# Films that contain cadmium: calculated surface energy, ionisation energy and electron affinity

For 7 films that contain cadmium we collect here the surface energy, ionisation energy and electron affinity, obtained from calculations with PBEsol in Quantum ESPRESSO.

```
crystal            crystal structure    film  surface energy (J/m²)  ionisation energy (eV)  electron affinity (eV)
CdPbS2(10-10)                   R-3m   6.9 Å                  0.517                    5.50                    4.33
CdTe(10-10)                 wurtzite   4.0 Å                  0.225                    5.34                    3.59
ZnCd3Se2S2(010)                   Cm  10.3 Å                  0.344                    5.89                    4.24
MgZn2CdO4(010)                  Amm2   7.8 Å                  2.436                    5.56                    5.53
ZnCd2Te3(010)                   Imm2   6.7 Å                  0.308                    5.11                    3.59
CdSiAs2(11-20)                   R3m   4.1 Å                  0.291                    5.44                    4.35
Mg2Zn2CdS5(11-20)                R3m   5.9 Å                  0.530                    6.05                    3.49
```

In this set, no crystal exceeds MgZn2CdO4(010) in surface energy (2.436 J/m²), and none falls below CdTe(10-10) (0.225 J/m²). Crystals with a higher ionisation energy mostly show a higher surface energy too, even if a few do not follow this pattern. A counterexample is provided by CdTe(10-10) and ZnCd2Te3(010). With an ionisation energy of 5.34 eV, CdTe(10-10) lies above ZnCd2Te3(010) at 5.11 eV, but its surface energy, at 0.225 J/m², is lower than the 0.308 J/m² found for ZnCd2Te3(010).